Calculations with PET-MAD-S 1.6 in UPET give the formation energy and mean nearest-neighbour distance of the 14 crystals of three elements shown in the table.

| crystal | structure | formation energy (eV/atom) | mean nearest-neighbour distance (Å) |
|---|---|---|---|
| Ga2PN | P4/mmm | 0.29 | 2.34 |
| ScNbMo2 | P2/m | 0.08 | 2.78 |
| ZnGeN2 | R-3m | 0.08 | 2.08 |
| Lu3YMg2 | C2 | 0.05 | 3.29 |
| Ga2Ag9Sn | P-3m1 | 0.04 | 2.89 |
| GeSnSe2 | P4/mmm | −0.25 | 2.92 |
| Ir3Te5Se | Cm | −0.35 | 2.61 |
| TiMoSi4 | P2_1/m | −0.36 | 2.47 |
| YCd2Ge2 | P-3m1 | −0.37 | 2.75 |
| Sn4SeS3 | Pm-3m | −0.41 | 2.94 |
| Cd2TeSe | P-3m1 | −0.52 | 2.93 |
| K4ZnP2 | R-3m | −0.54 | 2.82 |
| HfTaIr6 | Fm-3m | −0.80 | 2.77 |
| Rb2TiCl6 | Fm-3m | −2.13 | 2.62 |

Reading down the formation energy column, the highest value is that of Ga2PN, 0.29 eV/atom, and the lowest value is that of Rb2TiCl6, −2.13 eV/atom. Knowing the mean nearest-neighbour distance of a crystal in this table says little about its formation energy. The mean nearest-neighbour distance hardly separates Ir3Te5Se (2.61 Å) from Rb2TiCl6 (2.62 Å). The formation energy does: −0.35 eV/atom against −2.13 eV/atom.